### Computed density and volume per atom, crystals of space group P4/mmm

Given: the density and volume per atom of 11 crystals of space group P4/mmm, as calculated with PBE in CP2K.

| crystal | density (g/cm³) | volume per atom (Å³) |
|---|---|---|
| Ga3ClO4 | 4.8 | 13.3 |
| BaTaNO2 | 8.6 | 14.0 |
| AlCuPt2 | 14.1 | 14.1 |
| Ti4Cu3Ir | 8.1 | 14.7 |
| BaSrZr2O6 | 5.6 | 15.0 |
| SrCaF4 | 3.6 | 15.5 |
| TaAl | 10.3 | 16.7 |
| Hf2AlCu | 10.5 | 17.8 |
| GaAs | 5.9 | 20.3 |
| BaPd2As2 | 7.3 | 22.8 |
| CsKBr2 | 3.5 | 39.0 |

The volume per atom gives no clear guide to the density here. The density follows from two numbers, the mean atomic mass in u and the volume per atom in Å³: their ratio times 1.6605 is the density in g/cm³. With almost equal volume per atom, 14.0 Å³ for BaTaNO2 and 14.1 Å³ for AlCuPt2, the two still differ clearly in density, 8.6 g/cm³ against 14.1 g/cm³.